Crystals that contain cadmium: computed Fermi velocity and density of states near the Fermi level

For 6 crystals that contain cadmium, the Fermi velocity and density of states near the Fermi level given here come from PBEsol calculations run in PySCF. Structures used here come from an earlier relaxation with r2SCAN. The mean atomic mass needs no calculation of the crystal and is derived from the formula alone.

```
crystal	structure	mean atomic mass (u)	mean Fermi velocity (×10⁵ m/s)	DOS within 0.2 eV of the Fermi level (states/eV per atom)
CdHgS2	P4/mmm	94.3	5.32	0.27
CdTe	rock salt	120.0	5.85	0.49
HgCdSe2	P4/mmm	117.7	6.02	0.35
HgCdTe2	P4/mmm	142.1	6.92	0.49
CdSnSe2	P4/mmm	97.3	7.28	0.20
CdAg	CsCl type	110.1	15.64	0.25
```

As a rule, though not strictly, densities of states near the Fermi level and mean atomic masses rise together in this table. The tendency does not hold for CdHgS2 and CdSnSe2. With a higher density of states near the Fermi level (0.27 states/eV per atom against 0.20 states/eV per atom), CdHgS2 still has a lower mean atomic mass (94.3 u against 97.3 u).